Computed density, maximum zone-centre phonon frequency without LO shift and volume per atom of crystals of space group P-3m1

We calculated density, maximum zone-centre phonon frequency without LO shift and volume per atom for 13 crystals of space group P-3m1. The method was MACE-MPA-0. The program was MACE. The results are listed below. The mean atomic mass is not a result of the calculations. It follows from the formula.

```
crystal      density (g/cm³)  max. phonon at Γ, no LO shift (cm⁻¹)  mean atomic mass (u)  volume per atom (Å³)
ZnSnPb4Te6              7.49                                 138.1                   148                 32.88
FePtSe2                 9.72                                 161.1                   102                 17.46
NbAlTe2                 6.42                                 204.9                    94                 24.25
Lu3Sb2S                 8.81                                 211.4                   133                 25.15
Mn3Ga2Co6Ge             8.56                                 250.2                    61                 11.82
AlIr2Si2               10.29                                 369.9                    94                 15.10
ZnCu2O3                 6.78                                 408.2                    40                  9.82
Nb3CO2                  7.93                                 498.4                    54                 11.27
LaIn2BiO6               7.04                                 580.0                    67                 15.88
Ba2SrZr3O9              5.68                                 762.0                    52                 15.21
Ba3Ta2PbO9              7.56                                 763.6                    75                 16.47
ScAl2BiO6               5.69                                 765.8                    40                 11.78
Mg2SiO4                 3.08                                 915.7                    20                 10.82
```

The maximum zone-centre phonon frequency without LO shift ranges from 138.1 cm⁻¹ for ZnSnPb4Te6 to 915.7 cm⁻¹ for Mg2SiO4. Crystals with a higher mean atomic mass mostly have a lower maximum zone-centre phonon frequency without LO shift.

Ba3Ta2PbO9 and ZnCu2O3 are one exception to this. The mean atomic mass of Ba3Ta2PbO9 is higher (75 u against 40 u). Its maximum zone-centre phonon frequency without LO shift is higher (763.6 cm⁻¹ against 408.2 cm⁻¹). The mean maximum zone-centre phonon frequency without LO shift is 670.5 cm⁻¹ for the 7 crystals that contain oxygen. For the remaining crystals it is 222.6 cm⁻¹.